Crystals that contain indium, effective electron mass and mean nearest-neighbour distance from calculation

The effective electron mass and mean nearest-neighbour distance of 9 crystals that contain indium were calculated with LDA in CP2K 2026.2 and are tabulated below.

<table>
<tr><th>crystal</th><th>structure</th><th>electron mass (mₑ)</th><th>mean nearest-neighbour distance (Å)</th></tr>
<tr><td>In2SeS</td><td>P-3m1</td><td>0.083</td><td>2.57</td></tr>
<tr><td>Ga2InP3</td><td>I-4m2</td><td>0.092</td><td>2.38</td></tr>
<tr><td>Al2In2SbAsP2</td><td>Pmm2</td><td>0.100</td><td>2.47</td></tr>
<tr><td>Zn2GaIn3O8</td><td>Cm</td><td>0.165</td><td>1.99</td></tr>
<tr><td>ZnIn4CdO8</td><td>F-43m</td><td>0.168</td><td>2.11</td></tr>
<tr><td>YAlIn2N4</td><td>P1</td><td>0.176</td><td>1.99</td></tr>
<tr><td>Al2GaIn2N5</td><td>Cm</td><td>0.181</td><td>1.94</td></tr>
<tr><td>InBN2</td><td>P-62m</td><td>0.238</td><td>1.62</td></tr>
<tr><td>Sc2AlInN4</td><td>Pmmm</td><td>0.253</td><td>2.13</td></tr>
</table>

The largest effective electron mass, 0.253 mₑ, belongs to Sc2AlInN4, the smallest, 0.083 mₑ, to In2SeS. In most cases the mean nearest-neighbour distance is smaller where the effective electron mass is larger. Although the effective electron mass of Sc2AlInN4 is larger than that of Zn2GaIn3O8 (0.253 mₑ against 0.165 mₑ), its mean nearest-neighbour distance is larger (2.13 Å against 1.99 Å). The 4 crystals that contain nitrogen have a mean effective electron mass of 0.212 mₑ, the others one of 0.122 mₑ.